The volume per atom, density and net spin moment per atom given here for 9 crystals of three elements are results of PBEsol calculations carried out with VASP 6.6.1. The mean atomic mass is not a calculated result but follows from the formula.

| crystal | structure | volume per atom (Å³) | density (g/cm³) | net moment per atom (μB) | mean atomic mass (u) |
|---|---|---|---|---|---|
| MnCoB2 | Pmn2_1 | 7.805 | 7.206 | 0.47 | 34 |
| Fe2CoNi5 | Pmmm | 10.578 | 9.107 | 1.28 | 58 |
| MgCuF4 | Cmmm | 11.075 | 4.094 | 0.17 | 27 |
| CoP2O6 | C2/c | 11.215 | 3.568 | 0.33 | 24 |
| TiTa3O8 | P2/m | 11.393 | 8.729 | 0.06 | 60 |
| V2FeRu | P4/mmm | 12.338 | 8.708 | 0.31 | 65 |
| Nb2MnCo3 | P6_3/mmc | 12.344 | 9.361 | 0.26 | 70 |
| NdClO | P4/nmm | 17.486 | 6.195 | 1.00 | 65 |
| KFe2Sb2 | I4/mmm | 22.255 | 5.884 | 0.81 | 79 |

- Crystals with a larger volume per atom tend to have a higher mean atomic mass as well.
- CoP2O6 does not follow this tendency. Compared with MnCoB2, it has the larger volume per atom (11.215 Å³ against 7.805 Å³), but the lower mean atomic mass (24 u against 34 u).
- The mean volume per atom is 10.486 Å³ for the 4 crystals that contain cobalt and 14.909 Å³ for all others in the table.